The table lists distance to the site's neighbours and change in volume per atom for 8 point defects in crystals that contain arsenic, calculated with PBEsol in the unnamed plane-wave code.

| crystal | crystal structure | defect | mean distance to neighbours (Å) | change in volume (%) |
|---|---|---|---|---|
| LaAs | rock salt | 25% Sn | 3.10 | 4.479 |
| Al2AsP | Cm | 16.7% Sn | 2.60 | 2.195 |
| Al4Ga4As5P3 | Pm | Sn-doped, cell of 32 atoms | 2.59 | 1.893 |
| Ga8In2Sb5As5 | Cm | Cd-doped, cell of 40 atoms | 2.70 | 0.644 |
| Al4SbAs3 | P-42m | 12.5% Si, +1.5% biaxial strain in the (001) plane | 2.50 | −0.625 |
| Cd2As3I | C2/c | Te-doped, cell of 36 atoms | 2.85 | −1.333 |
| In7As4P3 | R3 | O-doped, cell of 28 atoms | 2.29 | −2.572 |
| CeAs | rock salt | 25% Zr | 2.88 | −6.328 |

LaAs with 25% Sn has the largest distance to the site's neighbours at 3.10 Å. O-doped In7As4P3 has the smallest distance to the site's neighbours at 2.29 Å. Change in volume per atom and distance to the site's neighbours are not clearly related here. For the 3 crystals that contain phosphorus, mean distance to the site's neighbours is 2.49 Å. For all others it is 2.81 Å.